Calculated volume per atom, minimum direct gap, density and formation energy for crystals of three elements

The table below lists volume per atom, minimum direct gap, density and formation energy for 15 crystals of three elements. All values were calculated with r2SCAN in VASP.

| crystal | volume per atom (Å³) | minimum direct gap (eV) | density (g/cm³) | formation energy (eV/atom) |
|---|---|---|---|---|
| TaTl3O4 (I-43m) | 20.234 | 3.2 | 8.803 | −1.6877 |
| HfNiO3 (R3c) | 11.077 | 2.8 | 8.550 | −2.7845 |
| Pb4Te3Se (P4/mmm) | 33.599 | 0.7 | 7.973 | −0.5348 |
| BaBiO3 (P2_1/c) | 16.618 | 1.3 | 7.880 | −2.0342 |
| TlPbBr3 (Pnma) | 33.858 | 3.2 | 6.388 | −1.1613 |
| Zr3TiO8 (Pmm2) | 11.012 | 3.2 | 5.649 | −3.6152 |
| Ca2HfO4 (I4/mmm) | 14.073 | 4.4 | 5.439 | −3.4661 |
| Cd6Se5S (Cm) | 28.306 | 1.1 | 5.384 | −0.7562 |
| ZnPbS2 (P3m1) | 26.197 | 1.8 | 5.336 | −0.6552 |
| Sn2SeS (P4/nmm) | 27.746 | 0.8 | 5.214 | −0.4067 |
| Zn4Se3S (P3m1) | 21.948 | 2.0 | 5.017 | −0.8678 |
| TlClO4 (F-43m) | 17.918 | 5.3 | 4.693 | −0.3017 |
| ScAlO3 (I4/mcm) | 9.350 | 3.2 | 4.260 | −3.4367 |
| K2TiF6 (P-3m1) | 14.332 | 5.4 | 3.090 | −3.5429 |
| Mg3ZnS4 (P-43m) | 21.802 | 3.6 | 2.538 | −1.4755 |

- Crystals with a larger volume per atom mostly have a higher formation energy as well. It is a tendency, not a strict rule.
- Compare TlPbBr3 with TlClO4. TlPbBr3 has the larger volume per atom of the two, 33.858 Å³ against 17.918 Å³. Its formation energy is still lower, −1.1613 eV/atom against −0.3017 eV/atom.
- Split the table by whether the crystals contain lead. The 3 that do average 31.218 Å³ in volume per atom, the others 17.868 Å³.